The table below lists the bulk modulus, Young's modulus and volume per atom of 15 crystals of space group Cmmm, all calculated with SevenNet-l3i5 in SevenNet 0.13.0.

```
crystal	bulk modulus (GPa)	Young's modulus (GPa)	volume per atom (Å³)
TiMnO4	216.2	232	10.315
IrRuO4	255.6	201	10.951
TiIrO4	232.9	209	10.879
NbSiO4	263.6	323	10.028
BiSbO4	139.4	153	14.597
HfSiO4	242.3	326	10.339
Hf2SiGeO8	223.5	302	10.757
Ir3RuO8	255.7	209	10.954
TiSiO4	222.3	335	9.334
Ba3HfSn2O9	146.0	230	14.730
ZrSiO4	246.7	310	10.657
YNbO4	165.4	181	13.787
RuWMoB2	341.4	270	11.293
LaNi2Pt3	151.3	151	17.317
RuPbO4	110.9	144	13.004
```

Broadly, the crystals with a larger volume per atom are the ones with a lower Young's modulus, though there are exceptions. A case that breaks the pattern is Ba3HfSn2O9. Its volume per atom is larger than that of IrRuO4 (14.730 Å³ vs. 10.951 Å³), and still its Young's modulus is higher, 230 GPa against 201 GPa for IrRuO4. RuWMoB2 and TiIrO4 are another exception: RuWMoB2 has the larger volume per atom (11.293 Å³ against 10.879 Å³), but its Young's modulus is higher (270 GPa against 209 GPa). Look at TiSiO4 335 GPa, ZrSiO4 310 GPa, HfSiO4 326 GPa: one element changes down a group, but there is no steady rise or fall in the Young's modulus. TiSiO4 has the highest Young's modulus in the table (335 GPa), and RuPbO4 has the lowest Young's modulus (144 GPa).